Using revPBE in SIESTA, we calculate the effective electron mass and band gap for each of 6 crystals that contain titanium. The table shows the values. Before these calculations, r2SCAN relaxes all crystal structures.

```
crystal            structure  electron mass (mₑ)  band gap (eV)
BaTiO3      cubic perovskite               0.588            1.8
SrTiO3      cubic perovskite               0.557            1.9
KTi2BiO6               Fm-3m               0.291            1.5
BaSrHfTiO6              Pmmm               0.645            2.4
HfTiS4                    Pc               0.865            0.4
BaNaTiBiO6             F-43m               0.345            0.7
```

We find no clear link between effective electron mass and band gap here. The effective electron mass ranges from 0.291 mₑ for KTi2BiO6 to 0.865 mₑ for HfTiS4.